# Computed volume per atom, band gap and formation energy, crystals that contain oxygen

I used the unnamed code with r2SCAN to calculate the volume per atom, band gap and formation energy of the 10 crystals that contain oxygen in this table.

| crystal | volume per atom (Å³) | band gap (eV) | formation energy (eV/atom) |
|---|---|---|---|
| SnO2 (P6_222) | 22.727 | 2.62 | −1.36 |
| Ca3ZnO (Pm-3m) | 22.165 | 0.00 | −1.33 |
| SiGeO4 (F-43m) | 18.699 | 5.12 | −2.30 |
| SrNiS2O (Cmcm) | 17.135 | 0.00 | −1.30 |
| Zn3Ge2As2O2 (I4/mmm) | 15.703 | 0.00 | −0.33 |
| ZrHfSn2O6 (P4/mmm) | 14.130 | 2.11 | −2.50 |
| SrTi2PbO6 (Pmn2_1) | 12.251 | 2.57 | −3.00 |
| LiFeAsO4 (Pnma) | 11.095 | 0.74 | −1.65 |
| Mg4ZnNi3O8 (P-6m2) | 10.971 | 1.12 | −2.00 |
| CdCo2O4 (Pmmn) | 10.558 | 1.20 | −1.32 |

The 3 crystals that contain zinc have a mean band gap of 0.37 eV, the others one of 2.05 eV. As a rule in this table, a higher formation energy goes together with a smaller band gap. SnO2 and ZrHfSn2O6 go against this. SnO2 has the higher formation energy of the two, −1.36 eV/atom compared with −2.50 eV/atom, but its band gap, 2.62 eV, is larger than the 2.11 eV of ZrHfSn2O6. I see the same break in the pattern for SiGeO4 compared with SrTi2PbO6. SiGeO4 has a higher formation energy, −2.30 eV/atom to −3.00 eV/atom, while its band gap (5.12 eV) is larger than that of SrTi2PbO6 (2.57 eV).